## Work function and density of states near the Fermi level in films with (0001) faces, calculated values

Calculated data: work function and density of states near the Fermi level of 8 films with (0001) faces. Method: r2SCAN. Program: GPAW. The crystal structures come from an earlier relaxation with PBE.

| crystal | crystal structure | film | work function (eV) | DOS within 0.2 eV of the Fermi level (states/eV per atom) |
|---|---|---|---|---|
| Zr(0001) | P6/mmm | 11.5 Å | 3.294 | 1.0 |
| NbGe2(0001) | P6_222 | 11.4 Å | 4.316 | 0.7 |
| Re(0001) | P6_3/mmc | 15.7 Å | 5.137 | 0.6 |
| Li5Sn2(0001) | R-3m | 13.2 Å | 3.523 | 0.5 |
| Tl(0001) | hcp | 11.1 Å | 3.478 | 0.4 |
| LiAg2(0001) | P-3m1 | 6.9 Å | 4.117 | 0.3 |
| Ag(0001) | P6_3/mmc | 7.3 Å | 4.441 | 0.3 |
| CuS(0001) | P6_3/mmc | 13.7 Å | 3.743 | 0.2 |

No clear trend connects density of states near the Fermi level with work function for these crystals. The density of states near the Fermi level of Zr(0001) is 1.0 states/eV per atom, the highest here. The density of states near the Fermi level of CuS(0001) is 0.2 states/eV per atom, the lowest here.